Calculations with r2SCAN in VASP gave density of states near the Fermi level, mean nearest-neighbour distance and work function for 9 films with (110) faces. The results are listed below.

| crystal | crystal structure | film | DOS within 0.2 eV of the Fermi level (states/eV per atom) | mean nearest-neighbour distance (Å) | work function (eV) |
|---|---|---|---|---|---|
| Mo6C5(110) | C2/m | 8.8 Å | 0.41 | 2.003 | 3.978 |
| AlRu(110) | CsCl type | 16.8 Å | 0.83 | 2.575 | 4.774 |
| ZrTi2CN2(110) | I4mm | 8.7 Å | 0.26 | 2.079 | 2.760 |
| BeNi(110) | CsCl type | 9.1 Å | 0.40 | 2.221 | 5.183 |
| TaW(110) | Cmme | 9.2 Å | 0.95 | 2.656 | 4.014 |
| WAs(110) | I4_1md | 7.1 Å | 0.50 | 2.499 | 4.521 |
| HfNbC2(110) | P4/mmm | 6.8 Å | 0.25 | 2.218 | 3.326 |
| CaHg(110) | CsCl type | 10.5 Å | 0.67 | 3.207 | 3.229 |
| SrCd(110) | CsCl type | 11.2 Å | 0.89 | 3.372 | 2.836 |

TaW(110) has the highest density of states near the Fermi level in the table, 0.95 states/eV per atom. The lowest density of states near the Fermi level belongs to HfNbC2(110), with 0.25 states/eV per atom. Crystals with a larger mean nearest-neighbour distance mostly have a higher density of states near the Fermi level as well. HfNbC2(110) and Mo6C5(110) break the trend. The mean nearest-neighbour distance is larger for HfNbC2(110) (2.218 Å) than for Mo6C5(110) (2.003 Å). The density of states near the Fermi level is lower for HfNbC2(110) (0.25 states/eV per atom) than for Mo6C5(110) (0.41 states/eV per atom). The crystals that contain carbon number 3. Their density of states near the Fermi level is 0.31 states/eV per atom on average, against 0.71 states/eV per atom for the others.